# Films with (11-20) faces: band gap, surface energy, mean nearest-neighbour distance and work function

The table below lists the band gap, surface energy, mean nearest-neighbour distance and work function of 7 films with (11-20) faces. All values were calculated with r2SCAN+D3(BJ)-ATM using the unnamed plane-wave code.

```
crystal            crystal structure    film  band gap (eV)  surface energy (J/m²)  mean nearest-neighbour distance (Å)  work function (eV)
Bi(11-20)                       R-3m  13.8 Å            0.0                   0.55                               3.0167                4.12
HfAl(11-20)                  WC type  10.7 Å            0.0                   1.63                               2.8459                3.27
VGe2(11-20)                   P6_222   8.7 Å            0.0                   1.56                               2.5240                4.32
ThLuAl6(11-20)                 P-6m2   6.3 Å            0.0                   1.60                               2.8036                3.85
BP(11-20)                       R-3m   4.8 Å            0.0                   2.35                               1.7917                5.57
Ti2CN(11-20)                    R-3m   9.0 Å            0.0                   3.75                               2.0494                3.55
Zr2AuIrSn2(11-20)                R3m  11.3 Å            0.0                   2.00                               2.6914                4.29
```

There is a tendency in the table for the surface energy to be lower where the mean nearest-neighbour distance is larger. We should not read too much into this tendency. For HfAl(11-20) the mean nearest-neighbour distance is 2.8459 Å and for VGe2(11-20) it is 2.5240 Å, so HfAl(11-20) has the larger mean nearest-neighbour distance. Its surface energy, however, is higher, at 1.63 J/m² against 1.56 J/m². Among the crystals in the table, Ti2CN(11-20) has the highest surface energy (3.75 J/m²), and Bi(11-20) has the lowest surface energy (0.55 J/m²).